### Calculated electron affinity, ionisation energy and minimum direct gap for films that contain nitrogen

Each row of the table is one of 13 films that contain nitrogen. The columns hold electron affinity, ionisation energy and minimum direct gap. These were obtained from calculations with PBE0@PBE in GPAW 26.7.0. The calculations start from structures that had already been relaxed with r2SCAN.

```
crystal         crystal structure    film  electron affinity (eV)  ionisation energy (eV)  minimum direct gap (eV)
LiSi2N3(110)               Cmc2_1   9.2 Å                    1.03                   6.705                     5.94
CsCSN(100)                   Pnma   4.0 Å                    1.06                   6.962                     5.91
KNO3(11-20)                   R3m   5.5 Å                    1.62                   7.954                     6.34
AlN(10-10)               P6_3/mmc   8.6 Å                    2.18                   5.949                     3.77
BN(110)               zinc blende   5.1 Å                    3.02                   7.767                     5.60
NaNO2(010)                   Imm2  13.6 Å                    3.32                   7.954                     4.71
GaN(110)              zinc blende   9.5 Å                    3.49                   6.931                     3.49
HfNbNO3(100)                 P2_1   5.0 Å                    3.68                   8.209                     4.72
TaNO(001)                  P2_1/c   5.2 Å                    3.71                   7.528                     3.86
AlGaInN3(001)                P2_1   9.8 Å                    3.82                   7.304                     3.48
Al2GaInN4(100)                I-4  11.3 Å                    3.86                   5.949                     2.28
Ge3N4(0001)                P6_3/m   7.7 Å                    4.36                   7.157                     2.80
HfMoN2O2(001)                C2/m  13.0 Å                    4.99                   8.150                     3.28
```

Crystals with a larger minimum direct gap mostly have a smaller electron affinity. The tendency does not hold for every pair. For HfNbNO3(100), the minimum direct gap is larger than for AlN(10-10) (4.72 eV and 3.77 eV), but the electron affinity is larger (3.68 eV and 2.18 eV). Of the crystals in the table, 3 contain gallium. Their mean minimum direct gap is 3.08 eV. For the rest the mean is 4.69 eV.